For 10 films that contain tungsten, we collect here the density of states near the Fermi level, mean nearest-neighbour distance and surface energy as obtained from PBEsol calculations carried out in the unnamed code.

```
crystal         crystal structure    film  DOS within 0.2 eV of the Fermi level (states/eV per atom)  mean nearest-neighbour distance (Å)  surface energy (J/m²)
W2SiGe(11-20)               P-6m2   6.3 Å                                                      0.450                                 2.50                    1.8
TaWMoP3(010)                 Amm2   8.1 Å                                                      0.728                                 2.43                    2.7
Nb5W2(100)                 I4/mmm   4.8 Å                                                      0.880                                 2.63                    3.0
TaW(010)                     P2/m   6.8 Å                                                      0.927                                 2.71                    3.2
TaWMo2(110)               Heusler   6.7 Å                                                      1.048                                 2.68                    3.3
WMo(010)                     Imma   8.9 Å                                                      0.796                                 2.65                    3.3
NbW2CN2(100)                   C2   6.1 Å                                                      0.491                                 2.07                    3.5
W2C(010)                     Pbcn  12.1 Å                                                      0.536                                 2.08                    3.5
TiW2CN2(11-20)              P-6m2   4.3 Å                                                      0.766                                 2.03                    3.6
TaWMo(100)                   Fmm2   7.9 Å                                                      0.979                                 2.60                    3.8
```

A higher density of states near the Fermi level generally goes along with a larger mean nearest-neighbour distance in this set. An example of an exception is provided by TiW2CN2(11-20) and W2SiGe(11-20). The density of states near the Fermi level is higher for TiW2CN2(11-20) (0.766 states/eV per atom) than for W2SiGe(11-20) (0.450 states/eV per atom), but the mean nearest-neighbour distance is smaller for TiW2CN2(11-20), at 2.03 Å against 2.50 Å. Likewise, TaWMo(100) has a higher density of states near the Fermi level than WMo(010) (0.979 states/eV per atom and 0.796 states/eV per atom, respectively), but the mean nearest-neighbour distance of TaWMo(100) is smaller: 2.60 Å, compared with 2.65 Å for WMo(010).